Here we have 14 crystals of three elements, and the table gives their c-axis product of resistivity and mean free path, c-axis Drude plasma energy and volume per atom as we calculate them with r2SCAN in the unnamed code. Unlike the other columns, the mean atomic mass follows from the formula rather than from the calculations.

| crystal | structure | c-axis product of resistivity and mean free path (×10⁻¹⁶ Ω m²) | mean atomic mass (u) | c-axis Drude plasma energy (eV) | volume per atom (Å³) |
|---|---|---|---|---|---|
| TaAlRu2 | P4/mmm | 46.0 | 102.52 | 2.4 | 14.549 |
| WSiC2 | P3m1 | 19.3 | 58.99 | 3.9 | 11.488 |
| BaMgSi3 | I-4m2 | 23.5 | 49.18 | 4.1 | 22.478 |
| WGeC2 | P3m1 | 21.9 | 70.12 | 4.1 | 12.512 |
| TiNbCu2 | P-6m2 | 12.4 | 66.97 | 4.2 | 14.678 |
| Zr2TiN3 | I4/mmm | 16.5 | 45.39 | 4.4 | 11.346 |
| Zr2Hf2O | P4/mmm | 11.1 | 111.09 | 4.8 | 18.504 |
| ZrWSi2 | P-6m2 | 12.2 | 82.81 | 4.8 | 17.330 |
| TiTaCu2 | P-6m2 | 8.6 | 88.98 | 4.8 | 14.786 |
| BaZn3Ga | I4mm | 16.6 | 80.64 | 4.9 | 21.906 |
| WGeC2 | P-4m2 | 11.4 | 70.12 | 5.2 | 12.799 |
| CaPd2Si2 | I4/mmm | 11.5 | 61.82 | 5.6 | 17.372 |
| Cu2AgRh | P4/mmm | 8.0 | 84.47 | 5.6 | 13.407 |
| TaRuGe | P-6m2 | 6.2 | 118.22 | 7.0 | 15.256 |

If we scan the c-axis Drude plasma energy column, TaRuGe comes out on top and TaAlRu2 ends up at the bottom. The table shows a clear tendency. Crystals whose c-axis Drude plasma energy is higher mostly have a c-axis product of resistivity and mean free path that is smaller. Compare CaPd2Si2 with TiTaCu2. With 5.6 eV against 4.8 eV, CaPd2Si2 has the higher c-axis Drude plasma energy, yet its c-axis product of resistivity and mean free path of 11.5 ×10⁻¹⁶ Ω m² comes out larger than the 8.6 ×10⁻¹⁶ Ω m² we find for TiTaCu2. The 3 crystals that contain germanium have a mean c-axis Drude plasma energy of 5.4 eV, and the others have one of 4.5 eV.